This table gives calculated values of the volume per atom, minimum direct gap and density for 8 crystals that contain bromine. The calculations used PBE and were carried out in Quantum ESPRESSO.

```
crystal	volume per atom (Å³)	minimum direct gap (eV)	density (g/cm³)
Cs2BrCl (P4mm)	39.586	4.43	4.00
RbBr (CsCl type)	36.905	4.07	3.72
K2BrCl (R-3m)	34.931	4.47	2.30
Cd3Br4F2 (I4/mmm)	31.348	1.68	4.09
Mg2PBr (R3m)	28.370	0.45	2.33
Zn4PTe2Br (Pmm2)	27.366	0.88	4.76
Ag2IBr (P4/nmm)	27.162	2.33	6.46
Cu2IBr (R3m)	25.700	0.59	5.39
```

Of all the entries, K2BrCl shows the largest minimum direct gap (4.47 eV), while Mg2PBr shows the smallest minimum direct gap (0.45 eV). As a rule, though with some deviations, the crystals whose minimum direct gap is larger are also those whose volume per atom is larger. Ag2IBr and Mg2PBr do not follow the tendency. The minimum direct gap is 2.33 eV for Ag2IBr and 0.45 eV for Mg2PBr, so larger for Ag2IBr, while the volume per atom of Ag2IBr (27.162 Å³) is smaller than that of Mg2PBr (28.370 Å³).